For a first look at films with (100) faces, the table shows the mean nearest-neighbour distance, density of states near the Fermi level and surface energy of 17 of them, as calculated with PBEsol in VASP 6.6.1.

```
crystal         crystal structure    film  mean nearest-neighbour distance (Å)  DOS within 0.2 eV of the Fermi level (states/eV per atom)  surface energy (J/m²)
CoCuO4(100)                  Cmmm   6.0 Å                                 1.80                                                       0.78                  0.929
MgCuO2(100)                Pmn2_1   5.0 Å                                 1.88                                                       0.46                  1.093
ZrHfTi2N4(100)             I4/mmm  11.0 Å                                 2.14                                                       0.40                  1.499
RbZrFeAs2(100)              I-4m2   8.4 Å                                 2.66                                                       0.61                  0.889
RhW(100)                     Pmma  11.0 Å                                 2.64                                                       0.79                  2.845
MgSc2Ga2(100)              P4/mbm  14.5 Å                                 2.71                                                       0.81                  1.578
NbS2(100)                  rutile   6.0 Å                                 2.44                                                       0.58                 -0.066
CaSi(100)                    Cmcm   6.7 Å                                 2.71                                                       0.77                  1.137
PdIrSi2(100)               Pmn2_1   8.7 Å                                 2.36                                                       0.41                  2.116
TiMoSi2(100)                 Imm2   6.2 Å                                 2.50                                                       0.64                  2.226
NbMo2(100)                   Fmmm   7.9 Å                                 2.56                                                       1.03                  3.415
ZrCuSn2(100)               P4/nmm   6.2 Å                                 2.78                                                       0.83                  1.444
NiPt2Te3(100)                C2/m   8.3 Å                                 2.51                                                       0.55                  0.636
NiAs2(100)                   Pnnm  11.7 Å                                 2.29                                                       0.33                  1.454
BaNi2As2(100)              I4/mmm   6.1 Å                                 2.49                                                       0.70                  0.911
NiPtSi2(100)               Pmn2_1   7.0 Å                                 2.30                                                       0.41                  1.870
Ti5MoN6(100)                 C2/m   8.9 Å                                 2.04                                                       0.48                  2.787
```

Crystals with a larger mean nearest-neighbour distance mostly have a higher density of states near the Fermi level as well. PdIrSi2(100) and CoCuO4(100) go against this. With 2.36 Å, PdIrSi2(100) has the larger mean nearest-neighbour distance (for CoCuO4(100) it is 1.80 Å), but the density of states near the Fermi level of PdIrSi2(100), 0.41 states/eV per atom, is lower than that of CoCuO4(100), 0.78 states/eV per atom. The density of states near the Fermi level runs from 0.33 states/eV per atom for NiAs2(100) up to 1.03 states/eV per atom for NbMo2(100).